The values in the table are not measured but calculated: volume per atom, Young's modulus, band gap and elastic constant C44 for 11 crystals with the cubic perovskite structure that contain oxygen, obtained with r2SCAN in VASP.

<table>
<tr><th>crystal</th><th>volume per atom (Å³)</th><th>Young's modulus (GPa)</th><th>band gap (eV)</th><th>C44 (GPa)</th></tr>
<tr><td>ScInO3</td><td>13.01</td><td>124.2</td><td>0.000</td><td>26</td></tr>
<tr><td>PbZrO3</td><td>14.32</td><td>220.7</td><td>2.818</td><td>68</td></tr>
<tr><td>LaScO3</td><td>13.33</td><td>245.0</td><td>3.269</td><td>78</td></tr>
<tr><td>HfPbO3</td><td>13.88</td><td>248.2</td><td>2.929</td><td>78</td></tr>
<tr><td>SrHfO3</td><td>13.84</td><td>273.8</td><td>4.340</td><td>90</td></tr>
<tr><td>BaRuO3</td><td>13.05</td><td>240.2</td><td>0.000</td><td>92</td></tr>
<tr><td>CaTiO3</td><td>11.49</td><td>291.0</td><td>2.334</td><td>107</td></tr>
<tr><td>GdGaO3</td><td>11.13</td><td>295.4</td><td>2.832</td><td>111</td></tr>
<tr><td>CsSbO3</td><td>14.14</td><td>247.0</td><td>0.000</td><td>111</td></tr>
<tr><td>BaGeO3</td><td>12.05</td><td>296.5</td><td>0.000</td><td>162</td></tr>
<tr><td>YAlO3</td><td>9.97</td><td>376.9</td><td>3.419</td><td>165</td></tr>
</table>

The elastic constant C44 ranges from 26 GPa for ScInO3 up to 165 GPa for YAlO3. Crystals with a higher elastic constant C44 mostly have a higher Young's modulus as well. Check BaRuO3 and HfPbO3 for yourself. BaRuO3 has the higher elastic constant C44 (92 GPa, against 78 GPa for HfPbO3), yet its Young's modulus (240.2 GPa) is lower than that of HfPbO3 (248.2 GPa).